Results for crystals of space group P-6m2: elastic constant C11, elastic constant C44, Debye temperature and elastic constant C12

I computed the elastic constant C11, elastic constant C44, Debye temperature and elastic constant C12 of 14 crystals of space group P-6m2 at the PET-OMat-S level with UPET 0.3.1, and the table below summarizes the values.

```
crystal    C11 (GPa)  C44 (GPa)  elastic Debye temperature (K)  C12 (GPa)
Lu2NiSi3         171         64                            307     101.99
FeCo2Ni          301         69                            449     145.37
Nb5VN6           534        136                            678     210.20
Co2SeS           172         21                            310      76.44
CoCu2Ag          205         34                            304     121.99
ZrNi6Si4         273         94                            488     139.20
CoCuAg2          175         31                            267     108.25
Co7Ir            344         85                            448     127.64
Co3Ge2           230         53                            378     127.70
TaW2C3           615        205                            574     184.57
TiIn2CoN4        197         28                            324     124.59
Cu2SnSb          102         33                            225      63.83
Sc2Te2Se          77         14                            205      59.38
Ni2CuRu          310         70                            415     144.96
```

The lowest Debye temperature in this set is that of Sc2Te2Se (205 K), and the highest is that of Nb5VN6 (678 K). There is a general tendency for the elastic constant C12 to be higher when the Debye temperature is higher. This does not hold for Co2SeS and CoCu2Ag. Although the Debye temperature of Co2SeS is higher (310 K compared with 304 K), its elastic constant C12 of 76.44 GPa is lower than the 121.99 GPa of CoCu2Ag.